This screening covered 10 films with (110) faces. Their minimum direct gap, mean nearest-neighbour distance and electron affinity were computed with PBE in GPAW and are collected in the table.

```
crystal        crystal structure                     film  minimum direct gap (eV)  mean nearest-neighbour distance (Å)  electron affinity (eV)
Li5I3Cl2(110)                  –  11 Å, Cl at the surface                    2.930                                2.667                   1.815
Na2S(110)           antifluorite                   13.9 Å                    2.338                                2.793                   2.332
NaC(110)                I4_1/acd                    4.8 Å                    3.724                                1.883                   0.938
PbSe(110)              rock salt                    4.4 Å                    1.716                                2.851                   3.257
AlP(110)             zinc blende                    9.7 Å                    1.322                                2.358                   4.668
AgGaS2(110)                I-42d                    6.1 Å                    1.928                                2.321                   4.120
NaBr(110)              rock salt                    6.4 Å                    3.386                                2.953                   2.417
TaAlO4(110)                 C2/m                    3.6 Å                    4.212                                1.858                   3.129
GaSb(110)            zinc blende                    4.4 Å                    1.292                                2.642                   3.909
NaCl(110)              rock salt                   18.1 Å                    4.336                                2.792                   1.936
```

AlP(110) has the largest electron affinity in the set, at 4.668 eV, while the smallest electron affinity belongs to NaC(110), at 0.938 eV. In this set, a larger electron affinity generally comes with a smaller minimum direct gap, although the relation is not strict. The rule does not hold for every pair. Although TaAlO4(110) has the larger electron affinity (3.129 eV, compared with 1.815 eV for Li5I3Cl2(110)), its minimum direct gap of 4.212 eV is larger than the 2.930 eV of Li5I3Cl2(110). Mean electron affinity: 1.906 eV for the 4 crystals that contain sodium, 3.483 eV for all others.